## Band gap and maximum atomic spin moment in a set of crystals that contain iron

I used VASP with PBE+U to calculate the band gap and maximum atomic spin moment of 17 crystals that contain iron, and the table lists the results. Before these calculations, I relaxed the crystal structures with PBE. The column of mean atomic masses is derived from the formulas alone.

```
crystal        structure  band gap (eV)  max. spin moment of an atom (μB)  mean atomic mass (u)
FeF3                R-3c           4.11                              4.47                  28.2
ScFeBi2O6             R3           2.14                              4.24                  61.5
KFeTe2              C2/c           0.55                              3.50                  87.5
SrScMnFeO6            R3           1.31                              4.27                  33.9
FeF2              rutile           3.16                              3.80                  31.3
La2AlFeSe6        P4/mmm           0.00                              3.54                  83.4
SrMnFeSbO6            R3           0.50                              4.28                  41.6
FeCO3               R-3c           0.00                              3.79                  23.2
Sr2FePtO6         P4/mmm           0.00                              3.96                  52.2
CdFeO2            I4_122           0.00                              3.75                  50.1
BaFe2S4             I4/m           1.39                              3.67                  53.9
Y2AlFeO6           Fm-3m           1.93                              4.32                  35.7
Sr4Fe2NiPtO12     I4/mmm           0.00                              3.61                  45.4
FeCo3Te8             R-3           0.00                              2.42                 104.5
FeO             P4_2/mmc           0.00                              3.76                  35.9
FeCo3Se8             R-3           0.00                              2.27                  72.0
FeCoO3               R3c           0.44                              4.41                  32.6
```

The maximum atomic spin moment is largest for FeF3 and smallest for FeCo3Se8, with values of 4.47 μB and 2.27 μB. A larger maximum atomic spin moment usually goes with a lower mean atomic mass in this table. Compared with FeCO3, SrMnFeSbO6 has a larger maximum atomic spin moment, 4.28 μB against 3.79 μB. Its mean atomic mass, however, is higher: 41.6 u for SrMnFeSbO6 and 23.2 u for FeCO3. With a maximum atomic spin moment of 3.54 μB, La2AlFeSe6 is close to Sr4Fe2NiPtO12 at 3.61 μB. Their mean atomic masses, 83.4 u and 45.4 u, are clearly different. Averaged over the 3 crystals that contain cobalt, the maximum atomic spin moment is 3.03 μB. For the rest of the table, the mean is 3.93 μB. Not all of these crystals are necessarily possible to make, and calculations of this kind do not settle the question. Some exist only on paper.